## Computed maximum shift of a host atom and density of states near the Fermi level for a set of point defects in crystals that contain tellurium

Using PBE calculations run in the unnamed plane-wave code, the maximum shift of a host atom and density of states near the Fermi level were determined for 11 point defects in crystals that contain tellurium. The results are shown below.

| crystal | crystal structure | defect | max. shift of a host atom (Å) | DOS within 0.4 eV of the Fermi level (states/eV per atom) |
|---|---|---|---|---|
| CdSnTeSe | R3m | Sn-on-Se antisite, cell of 28 atoms | 0.16 | 0.234 |
| CdPbTe2 | R-3m | Pb-on-Te antisite, cell of 28 atoms | 0.21 | 0.238 |
| PtTe2 | CdI2 type | Pt-on-Te antisite, cell of 27 atoms | 0.39 | 0.364 |
| Pt3Te4Se2 | Cm | Se vacancy (site 2 of 2), cell of 26 atoms | 0.23 | 0.374 |
| AlAgTe2 | R-3m | Ag-on-Al antisite, cell of 52 atoms | 0.11 | 0.376 |
| MnTe | NiAs type | Te interstitial, cell of 37 atoms | 1.02 | 0.393 |
| In2TeSe | P4/mmm | Se interstitial, cell of 33 atoms | 0.59 | 0.404 |
| TaTeS | F-43m | Ta interstitial, cell of 25 atoms | 0.27 | 0.462 |
| Pt3Te4 | R-3m | Pt vacancy (next to 6 Te), cell of 27 atoms | 0.42 | 0.481 |
| MgTiSnTe4 | – | Sn-on-Mg antisite, sheet, cell of 28 atoms | 0.16 | 0.547 |
| Zr6MnTe2 | P-62m | Mn-on-Zr antisite (13-fold site), cell of 27 atoms | 0.14 | 0.871 |

No clear relation between the density of states near the Fermi level and the maximum shift of a host atom is apparent in this table. The two ends of the range in maximum shift of a host atom are marked by the Te interstitial in MnTe, with 1.02 Å, and by the Ag-on-Al antisite in AlAgTe2, with 0.11 Å.